The volume per atom and elastic constant C33 of crystals of space group P-3m1

For 12 crystals of space group P-3m1 we have calculated the volume per atom and elastic constant C33 with r2SCAN, using the unnamed plane-wave code, and the results are collected in the following table.

```
crystal     volume per atom (Å³)  C33 (GPa)
Al2InN3                      9.7        569
AlGaCu2O4                   10.4        557
Hf2TaC3                     12.0        550
Ru2W                        14.6        535
Hf2TaC2N                    11.7        522
ScAlAg2O4                   12.4        429
Ba3ZrHf2O9                  14.7        297
Sr3Zr2RuO9                  13.5        260
Zr4Al2CN                    16.9        240
Lu2O3                       12.7        204
Ba2SrF6                     18.6        103
SnPb2Se3                    28.8         77
```

In the table, SnPb2Se3 has the largest volume per atom and Al2InN3 the smallest, with values of 28.8 Å³ and 9.7 Å³ respectively. On the whole, crystals with a larger volume per atom tend to have a lower elastic constant C33, although the trend is not without exceptions. Ba3ZrHf2O9 is one case that doesn't fit. Its volume per atom of 14.7 Å³ is larger than the 12.7 Å³ of Lu2O3. Its elastic constant C33 of 297 GPa is higher than the 204 GPa of Lu2O3. Compare Ru2W with Ba3ZrHf2O9: their volume per atom is almost the same, 14.6 Å³ against 14.7 Å³, while their elastic constant C33 stands well apart, 535 GPa against 297 GPa.